### Formation energy, lattice parameter a, electronic permittivity and minimum optical phonon frequency of crystals of space group P-42m

The table below lists the formation energy, lattice parameter a, electronic permittivity and minimum optical phonon frequency of 9 crystals of space group P-42m, calculated with r2SCAN in the unnamed plane-wave code.

| crystal | formation energy (eV/atom) | a (Å) | electronic relative permittivity | min. optical phonon at Γ (cm⁻¹) |
|---|---|---|---|---|
| HfTi3O8 | −3.3458 | 4.85 | 6.407 | −169.4 |
| HfSn3O8 | −2.2096 | 5.04 | 4.676 | −166.5 |
| HfGe3O8 | −2.1075 | 4.68 | 4.502 | −201.5 |
| ScAlGa2N4 | −1.1181 | 4.58 | 5.521 | 190.2 |
| LiTaCu2S4 | −0.9475 | 5.49 | 4.582 | 86.3 |
| ScAlIn2N4 | −0.8637 | 4.83 | 6.051 | 122.2 |
| LiTaCu2Se4 | −0.7936 | 5.66 | 5.164 | 73.5 |
| LiTaCu2Te4 | −0.4825 | 5.94 | 6.578 | 58.9 |
| TaCuAg2Te4 | −0.2967 | 6.40 | 7.013 | 39.4 |

Of all the crystals listed, TaCuAg2Te4 comes out with the highest formation energy (−0.2967 eV/atom), while HfTi3O8 has the lowest (−3.3458 eV/atom). As a rule, the lattice parameter a and the formation energy go up together here, though not in every case. It does not hold for HfTi3O8 and ScAlGa2N4. Here the crystal with the larger lattice parameter a, HfTi3O8 (4.85 Å against 4.58 Å), is also the one whose formation energy is lower (−3.3458 eV/atom against −1.1181 eV/atom).

Negative entries in the phonon table are how imaginary frequencies are written here. Where one appears, the structure is not stable as given. Not every crystal here has necessarily been made. Calculations like these cannot tell which ones can be, and some exist only on paper.